Mean nearest-neighbour distance, surface energy and work function, computed for films that contain zirconium

Quantum ESPRESSO 7.5 calculations with PBEsol supplied the mean nearest-neighbour distance, surface energy and work function of the 13 films that contain zirconium tabulated below.

| crystal | crystal structure | film | mean nearest-neighbour distance (Å) | surface energy (J/m²) | work function (eV) |
|---|---|---|---|---|---|
| ZrHf(11-20) | WC type | 7.9 Å | 2.9971 | 1.93 | 3.18 |
| Zr4CN(100) | Cmmm | 7.6 Å | 2.2387 | 2.35 | 3.50 |
| ZrTiSiGe(010) | P2_1/m | 7.4 Å | 2.5434 | 1.87 | 3.76 |
| ZrMoP2(11-20) | P-6m2 | 9.9 Å | 2.4489 | 2.32 | 4.01 |
| ZrNbP(001) | Pnma | 8.2 Å | 2.5620 | 2.29 | 4.08 |
| Zr2GaSb(010) | Amm2 | 3.9 Å | 2.7462 | 1.80 | 4.11 |
| Zr2AlN(10-10) | P6_3/mmc | 5.6 Å | 2.3265 | 2.17 | 4.11 |
| ZrPdSn(110) | half-Heusler | 11.2 Å | 2.6785 | 1.92 | 4.16 |
| ZrTa2C3(10-10) | P-3m1 | 11.0 Å | 2.1147 | 3.95 | 4.46 |
| Zr3N2(0001) | R-3c | 10.4 Å | 2.1647 | 2.66 | 4.48 |
| ZrNb3(010) | Cmmm | 4.8 Å | 2.7379 | 2.04 | 4.49 |
| ZrB12(001) | Fm-3m | 7.4 Å | 1.7407 | 4.03 | 5.39 |
| ZrHfO4(100) | Cmmm | 3.4 Å | 2.0444 | 2.10 | 5.85 |

A higher surface energy goes, on the whole, with a smaller mean nearest-neighbour distance. Compared with ZrHfO4(100), Zr4CN(100) has a higher surface energy, 2.35 J/m² against 2.10 J/m². Even so, its mean nearest-neighbour distance of 2.2387 Å is larger than that of ZrHfO4(100), 2.0444 Å. In the comparison of ZrNb3(010) with ZrTiSiGe(010), too, the tendency does not hold. With 2.04 J/m², ZrNb3(010) has the higher surface energy of the two (ZrTiSiGe(010): 1.87 J/m²), yet its mean nearest-neighbour distance of 2.7379 Å is larger than the 2.5434 Å found for ZrTiSiGe(010). Between Zr2GaSb(010), at 1.80 J/m², and ZrB12(001), at 4.03 J/m², lie all other surface energies of the table.